Distance to the site's neighbours and change in volume per atom of bromine-doped crystals from calculation

For 11 bromine-doped crystals, the distance to the site's neighbours and change in volume per atom given below were calculated with PET-OMat-S+D3(BJ) using UPET.

```
crystal    crystal structure                                                                 defect  mean distance to neighbours (Å)  change in volume (%)
MgI2               CdI2 type                                             Br-doped, cell of 27 atoms                             2.72                 −0.92
Mg2TeSe                P-4m2                                             Br-doped, cell of 32 atoms                             2.77                 −0.53
SnSeS                   P3m1  Br-doped, +0.75% biaxial strain in the (0001) plane, cell of 27 atoms                             2.89                 −0.31
HfS2               CdI2 type                                             Br-doped, cell of 27 atoms                             2.78                  0.65
WSeS                    C2/m                                             Br-doped, cell of 24 atoms                             2.59                  1.10
BaSi2                   Pnma                                             Br-doped, cell of 24 atoms                             3.21                  1.26
Bi2SeO2               I4/mmm                                             Br-doped, cell of 25 atoms                             3.57                  1.47
MgCd2Se2S               Imm2    Br-doped, −1.2% biaxial strain in the (001) plane, cell of 30 atoms                             2.83                  1.82
TiSnS4                 P-3m1   Br-doped, −1.2% biaxial strain in the (0001) plane, cell of 24 atoms                             2.68                  1.87
WMoTeS3                 P3m1                                             Br-doped, cell of 24 atoms                             2.63                  1.94
Ga4TeSe2S               P3m1                                             Br-doped, cell of 32 atoms                             2.70                  2.16
```

Br-doped Bi2SeO2 has the largest distance to the site's neighbours in the table, 3.57 Å, and Br-doped WSeS the smallest, 2.59 Å. Sorting the crystals by change in volume per atom gives no clear pattern in their distance to the site's neighbours.